Computed density and lattice parameter c of selected crystals of space group Pmm2 that contain oxygen

The following density and lattice parameter c of 7 crystals of space group Pmm2 that contain oxygen come from calculations I ran in VASP with revTPSS.

| crystal | density (g/cm³) | c (Å) |
|---|---|---|
| TiPbSeO2 | 6.88 | 4.6468 |
| ZnCdSnO3 | 5.53 | 4.9304 |
| TiSnSeO2 | 5.36 | 4.5279 |
| CdCuSnO3 | 5.33 | 4.9535 |
| TiGeSeO2 | 4.96 | 3.9424 |
| MgCdSnO3 | 4.83 | 4.9255 |
| SrTiSeO2 | 4.60 | 4.6746 |

At the top end of lattice parameter c is CdCuSnO3 with 4.9535 Å. At the bottom end is TiGeSeO2 with 3.9424 Å. In this set, knowing the density of a crystal tells little about its lattice parameter c. Down the group, the lattice parameter c grows steadily: TiGeSeO2 3.9424 Å, TiSnSeO2 4.5279 Å, TiPbSeO2 4.6468 Å. Taking only the 4 crystals that contain selenium, the mean lattice parameter c is 4.4479 Å, compared with 4.9365 Å for all other entries.